Calculated mean nearest-neighbour distance and density of crystals that contain carbon

For 10 crystals that contain carbon we compute the mean nearest-neighbour distance and density with LDA in Quantum ESPRESSO. The table gives the values. The mean atomic mass does not come from the calculations. It follows from the formula.

| crystal | structure | mean atomic mass (u) | mean nearest-neighbour distance (Å) | density (g/cm³) |
|---|---|---|---|---|
| TiSiC2 | P3m1 | 25.0 | 1.8984 | 3.702 |
| TiVCN | P4/mmm | 31.2 | 2.0526 | 5.829 |
| Si3SnC4 | P3m1 | 31.4 | 1.8949 | 4.560 |
| SiSnC2 | P-4m2 | 42.7 | 1.9679 | 5.622 |
| Nb4CN3 | P-6m2 | 53.2 | 2.2043 | 8.333 |
| Ti3InC | Pm-3m | 54.1 | 2.2517 | 6.243 |
| Hf3TiSi2C6 | P31m | 59.3 | 1.9589 | 7.760 |
| HfC | zinc blende | 95.3 | 2.1481 | 10.365 |
| Y3PbC | Pm-3m | 97.2 | 2.6052 | 7.243 |
| GeSnPb2C2 | P3m1 | 105.0 | 2.2981 | 8.425 |

The mean nearest-neighbour distance is largest for Y3PbC, at 2.6052 Å, and smallest for Si3SnC4, at 1.8949 Å. Sorting by mean nearest-neighbour distance, we find that the mean atomic mass mostly rises along with it. TiVCN departs from this tendency. Its mean nearest-neighbour distance is larger than that of Hf3TiSi2C6 (2.0526 Å against 1.9589 Å), but its mean atomic mass is lower (31.2 u against 59.3 u).